This entry lists 9 films that contain silicon together with their mean nearest-neighbour distance and electron affinity, which I obtained from r2SCAN calculations in the unnamed plane-wave code.

| crystal | crystal structure | film | mean nearest-neighbour distance (Å) | electron affinity (eV) |
|---|---|---|---|---|
| Ag2SiTe3(010) | Cmc2_1 | 7.6 Å | 2.56 | 4.04 |
| CdSiP2(110) | I-42d | 14.0 Å | 2.31 | 4.32 |
| Cs2SiF6(110) | Fm-3m | 9.4 Å | 2.00 | 0.81 |
| WMoSi2C4(11-20) | P3m1 | 7.7 Å | 1.88 | 4.67 |
| HfSi4C5(100) | I-4 | 14.1 Å | 1.88 | 5.07 |
| Si2SO3(100) | – | 8 Å, S at the surface | 1.82 | 3.58 |
| WSiO4(100) | Cmmm | 12.7 Å | 1.81 | 5.25 |
| ThHfSi2O8(100) | I-4m2 | 3.4 Å | 1.71 | 3.00 |
| SiO2(0001) | P3_221 | 16.3 Å | 1.60 | 4.16 |

Knowing the electron affinity of a crystal in this table tells me little about its mean nearest-neighbour distance. WSiO4(100) has the largest electron affinity in the table, 5.25 eV, and Cs2SiF6(110) the smallest, 0.81 eV.